Below you will find mean nearest-neighbour distance, band gap and density of 14 crystals that contain bromine. The numbers come from PBE+D3 calculations run in CP2K. The mean atomic mass in the table is not a calculated result. It follows directly from the formula.

| crystal | structure | mean nearest-neighbour distance (Å) | band gap (eV) | mean atomic mass (u) | density (g/cm³) |
|---|---|---|---|---|---|
| Li3BrO | Pm-3m | 2.1275 | 4.64 | 23 | 3.19 |
| Zn4SbBr2N | I-4m2 | 2.3915 | 0.00 | 70 | 5.82 |
| LiBr | wurtzite | 2.5041 | 4.94 | 43 | 2.98 |
| AuBr | zinc blende | 2.6589 | 0.00 | 138 | 7.94 |
| InSeBr | Pnma | 2.7106 | 1.10 | 91 | 4.80 |
| NaLiBrCl | R3m | 2.7123 | 4.58 | 36 | 2.83 |
| Ca2Mg2As2IBr | Pmm2 | 2.7234 | 1.13 | 61 | 2.89 |
| CdBr2 | R-3m | 2.8056 | 2.73 | 91 | 5.10 |
| BiBr3 | P-31m | 2.9070 | 2.46 | 112 | 5.23 |
| Cs2InCuBr6 | Fm-3m | 2.9218 | 0.00 | 92 | 4.73 |
| Cs2LiInBr6 | Fm-3m | 2.9709 | 1.41 | 87 | 4.25 |
| Cs2GeSnBr3Cl3 | Pmmm | 2.9758 | 0.44 | 80 | 3.83 |
| CsPbIBrCl | Pmmm | 3.2026 | 1.37 | 116 | 4.46 |
| CsPbBr3 | cubic perovskite | 3.2114 | 1.78 | 116 | 4.61 |

Sorting by mean atomic mass mostly sorts by density as well: crystals with a higher mean atomic mass generally show a higher density. CsPbIBrCl and Zn4SbBr2N are a case where it does not hold. CsPbIBrCl has 116 u for mean atomic mass and Zn4SbBr2N has 70 u, yet the density of CsPbIBrCl is lower, at 4.46 g/cm³ against 5.82 g/cm³.

CsPbIBrCl has the heavier atoms, yet it is the less dense of the two. The reason is that its atoms take up more room, 43.368 Å³ per atom against 19.852 Å³ for Zn4SbBr2N. A further case is CsPbBr3. With 116 u, it has the higher mean atomic mass compared with 91 u for CdBr2, yet its density of 4.61 g/cm³ is lower than the 5.10 g/cm³ found for CdBr2. The lower density of CsPbBr3 comes entirely from the space its atoms take up. Its volume per atom is 41.736 Å³, against 29.561 Å³ for CdBr2, which more than cancels the heavier atoms. Of all the crystals listed, AuBr has the highest density (7.94 g/cm³) and NaLiBrCl the lowest (2.83 g/cm³). Crystals that contain lithium (4 of them) average 3.31 g/cm³ in density, compared with 4.94 g/cm³ for the remainder.